Effective electron mass and band gap across crystals of three elements

For 16 crystals of three elements, effective electron mass and band gap were calculated with PBEsol+U in SIESTA and are tabulated below. Structures were relaxed beforehand with PBEsol. Mean atomic masses are taken from the formulas rather than computed.

```
crystal           electron mass (mₑ)  mean atomic mass (u)  band gap (eV)
Li8SnO6 (P6_3cm)                 0.6                 18.01            2.4
Si3GeO8 (P2)                     0.4                 23.74            4.1
Si3GeO8 (C2)                     0.7                 23.74            4.8
NaMnO2 (P-1)                     1.5                 27.48            2.3
Si3SnO8 (C2)                     0.8                 27.58            3.5
Ti2SN2 (Cmc2_1)                  0.9                 31.16            1.4
HfSi3O8 (C2)                     0.7                 32.56            5.4
NbVO4 (P2_1)                     2.1                 34.64            0.6
CuCrO2 (C2/m)                    0.8                 36.88            1.9
ZrGeO4 (P-4m2)                   0.3                 37.98            1.0
Zr3GeO8 (P-43m)                  2.1                 39.52            4.0
ZrSnO4 (Pc)                      0.5                 45.66            2.9
La2CrO6 (I-42m)                  1.4                 47.31            2.5
LaNbO4 (Pmc2_1)                  1.9                 49.30            2.7
LuNbO4 (P2_1)                    1.7                 55.31            2.6
NbTlO3 (Pbcm)                    1.2                 69.06            2.9
```

Band gap and effective electron mass show no clear relation in this table. The 4 crystals that contain silicon have a mean band gap of 4.5 eV, against 2.3 eV for the rest.